Calculated energy above the bulk and band gap are given below for 15 sheets that contain selenium. All values were obtained with PBE+D3(BJ) using the unnamed code.

| crystal | form | energy above the bulk (J/m²) | band gap (eV) |
|---|---|---|---|
| GeAsSe | 3 layers | 0.380 | 1.56 |
| ZrTiTeSe3 | 5 layers | 0.536 | 0.00 |
| ZrSnSe4 | 3 layers | 0.418 | 0.00 |
| ReMoSe4 | 3 layers | 0.609 | 0.00 |
| TiSe2 | 4 layers | 0.621 | 0.00 |
| Ga4In2SeS5 | 2 layers | 0.307 | 1.49 |
| ReWSe4 | 2 layers | 0.608 | 0.00 |
| Zr2HfSe6 | 3 layers | 0.469 | 0.26 |
| GeSn2Se5S | 3 layers | 0.400 | 0.34 |
| Bi4SeS5 | single layer | 0.358 | 1.07 |
| Bi3Se4 | 2 layers | 0.405 | 0.00 |
| ZrTiSnSe6 | single layer | 0.420 | 0.21 |
| Sb2Se3 | 4 layers | 0.549 | 0.78 |
| Cu2TeSe | 3 layers | 0.624 | 0.00 |
| HfTeSe | 2 layers | 0.474 | 0.00 |

As a rule, though not always, a higher energy above the bulk comes with a smaller band gap. Sb2Se3 and Bi3Se4 run against this trend. The energy above the bulk of Sb2Se3 is higher (0.549 J/m² versus 0.405 J/m²), while its band gap is larger (0.78 eV versus 0.00 eV). The highest energy above the bulk here belongs to Cu2TeSe (0.624 J/m²), and the lowest to Ga4In2SeS5 (0.307 J/m²).